We calculated the band gaps of 7 crystals of space group P3m1 that contain selenium with rev-vdW-DF2, using CP2K 2026.2, and collected the results in the table below. All structures had been relaxed with r2SCAN+D3(BJ) before these calculations. The mean atomic mass is set by the formula alone, not by the calculations.

<table>
<tr><th>crystal</th><th>mean atomic mass (u)</th><th>band gap (eV)</th></tr>
<tr><td>Ga8Te3Se5</td><td>83</td><td>0.358</td></tr>
<tr><td>HfSn2Se2S4</td><td>78</td><td>0.651</td></tr>
<tr><td>Sn4SeS7</td><td>65</td><td>0.573</td></tr>
<tr><td>Pt2Te2SeS</td><td>126</td><td>0.000</td></tr>
<tr><td>Ti4SeS7</td><td>41</td><td>0.000</td></tr>
<tr><td>ZrSnSeS3</td><td>64</td><td>0.430</td></tr>
<tr><td>Nb3ReSe4S4</td><td>76</td><td>0.000</td></tr>
</table>

The mean band gap is 0.551 eV among the 3 crystals that contain tin and 0.089 eV among the others. The mean atomic mass and the band gap show no clear relation in this table.